# Work function and density of states near the Fermi level in a set of films with (110) faces

Here are work function and density of states near the Fermi level for 9 films with (110) faces. Every value was calculated with rVV10, using Quantum ESPRESSO 7.5. All calculations start from structures already relaxed with PBEsol.

```
crystal         crystal structure                     film  work function (eV)  DOS within 0.2 eV of the Fermi level (states/eV per atom)
Sc3Pb2S5(110)                   –   9 Å, Pb at the surface                 3.4                                                      0.444
Ru2SiGe(110)               P4/mmm                    8.3 Å                 5.0                                                      0.459
ZrHfN2(110)                P4/mmm                   11.3 Å                 2.7                                                      0.356
HfTiSi4(110)                 F222                    8.4 Å                 4.3                                                      0.611
CaLaCd2(110)                    –  11 Å, Ca at the surface                 3.5                                                      0.811
ScS(110)                        –   9 Å, Sc at the surface                 3.4                                                      0.758
Sc3In2S5(110)                   –   9 Å, In at the surface                 3.8                                                      0.356
CaLa2YCd4(110)                  –   11 Å, Y at the surface                 3.6                                                      1.026
La2Sc3S5(110)                   –   9 Å, La at the surface                 3.0                                                      0.755
```

No clear trend links work function to density of states near the Fermi level in this set. If you take the 3 crystals that contain lanthanum, their density of states near the Fermi level averages 0.864 states/eV per atom, while the rest come to 0.497 states/eV per atom.